### Table of maximum atomic spin moment, volume per atom and formation energy for a set of crystals of space group C2/m that contain oxygen

For 12 crystals of space group C2/m that contain oxygen, the maximum atomic spin moment, volume per atom and formation energy have been calculated with PBE+U, using VASP. The results are collected in the table below.

| crystal | max. spin moment of an atom (μB) | volume per atom (Å³) | formation energy (eV/atom) |
|---|---|---|---|
| Rb4Cr2NiO6 | 2.87 | 19.8 | −1.609 |
| Na2Mn2O3F2 | 3.99 | 16.2 | −2.144 |
| NaV4O8 | 1.85 | 13.7 | −2.397 |
| MnNiMo2O8 | 4.57 | 13.3 | −1.956 |
| Na2Cr2O3F2 | 2.92 | 13.1 | −2.260 |
| Fe3Bi2SbO9 | 4.24 | 12.6 | −1.671 |
| VMn4O8 | 4.58 | 11.2 | −2.078 |
| Na2MnO3 | 3.24 | 10.9 | −1.920 |
| Li2Co2TeO6 | 2.71 | 10.9 | −1.727 |
| Mg3Mn3CoO8 | 4.56 | 10.5 | −2.280 |
| Na3CrCo2O6 | 2.93 | 10.0 | −1.800 |
| Li3Cr3CoO8 | 2.91 | 9.6 | −2.171 |

- No clear relation between volume per atom and maximum atomic spin moment is apparent in this table.
- A distinction can be drawn between the 4 crystals that contain cobalt, with a mean volume per atom of 10.2 Å³, and the rest, with 13.8 Å³.
- Of the crystals in the table, Rb4Cr2NiO6 has the largest volume per atom, at 19.8 Å³, and Li3Cr3CoO8 the smallest, at 9.6 Å³.
- Although the volume per atom of MnNiMo2O8 (13.3 Å³) is close to that of Na2Cr2O3F2 (13.1 Å³), their maximum atomic spin moments differ markedly, at 4.57 μB and 2.92 μB.